### Crystals that contain copper compared by transverse speed of sound, elastic constant C13 and formation energy

Here are 13 crystals that contain copper with their transverse speed of sound, elastic constant C13 and formation energy. Every value comes from a MACE-MPA-0 calculation in MACE.

| crystal | structure | transverse speed of sound (km/s) | C13 (GPa) | formation energy (eV/atom) |
|---|---|---|---|---|
| Zn5CuO6 | P31m | 2.4 | 94.74 | −1.3746 |
| NiCu2Ag | P4mm | 2.2 | 113.85 | 0.1135 |
| Al7Co4Cu3 | P3m1 | 3.0 | 92.34 | −0.1047 |
| HfMnCu2S4 | I-42m | 1.9 | 62.95 | −0.7683 |
| Ni3Cu4 | I4/mmm | 2.7 | 133.15 | 0.0100 |
| MnCu2PbS4 | I-42m | 1.3 | 51.23 | −0.3629 |
| Zn2CuO3 | I-4m2 | 2.2 | 112.54 | −1.1933 |
| AlCu6Rh | P-6m2 | 2.3 | 92.56 | −0.0785 |
| Cu2Mo | P6/mmm | 2.9 | 158.73 | 0.2497 |
| Ga3CuP2Se2 | P-4m2 | 2.6 | 52.95 | −0.4552 |
| LiCuO2 | R-3m | 3.2 | 62.89 | −1.1475 |
| Al3CuAg | R3m | 2.3 | 67.55 | −0.0211 |
| CoCu | NiAs type | 2.8 | 78.19 | 0.1408 |

Sorting by transverse speed of sound does not put the formation energy in any recognisable order. LiCuO2 has the highest transverse speed of sound in the table, 3.2 km/s, while MnCu2PbS4 has the lowest, 1.3 km/s.